# Crystals of space group I4mm and their elastic constant C33 and density

Let's start with the table. It has 16 crystals of space group I4mm, and the elastic constant C33 and density for each come from calculations with MACE-MPA-0 in MACE.

| crystal | C33 (GPa) | density (g/cm³) |
|---|---|---|
| TaNbVC3 | 612.74 | 9.337 |
| Hf3TiCN3 | 536.30 | 11.664 |
| ZrHfVN3 | 412.95 | 9.003 |
| ZrTi3TaN5 | 411.95 | 7.695 |
| HfTi2N2O | 337.37 | 8.271 |
| CoCuRu | 248.54 | 10.093 |
| HfGeN2O | 223.23 | 6.312 |
| Sr3VMoO7 | 217.19 | 5.258 |
| LaSmCuO4 | 190.81 | 7.068 |
| ScNiPtSi2 | 172.56 | 7.738 |
| BaFe2SbP | 131.36 | 6.567 |
| ZrHfZn | 123.21 | 9.281 |
| BaNi2AsP | 89.48 | 6.208 |
| BaFe2BiP | 88.06 | 7.614 |
| SrTi2PbO6 | 79.29 | 6.352 |
| BaSrCa2Sb2O | 77.82 | 4.535 |

Among these crystals, Hf3TiCN3 has the highest density, 11.664 g/cm³, while BaSrCa2Sb2O has the lowest, 4.535 g/cm³. If you sort by elastic constant C33, you'll see that the density mostly goes up along with it, so a higher elastic constant C33 tends to come with a higher density. Against the trend, Sr3VMoO7 has a higher elastic constant C33 than BaFe2BiP, 217.19 GPa against 88.06 GPa, and a density that is lower, 5.258 g/cm³ against 7.614 g/cm³. Going by the trend, HfGeN2O has the higher elastic constant C33, 223.23 GPa against 123.21 GPa for ZrHfZn, so one would expect the usual ordering in density. It does not hold here either, since 6.312 g/cm³ for HfGeN2O is lower than 9.281 g/cm³ for ZrHfZn. Averaged over the 3 crystals that contain strontium, the density is 5.382 g/cm³, while the others come to 8.219 g/cm³.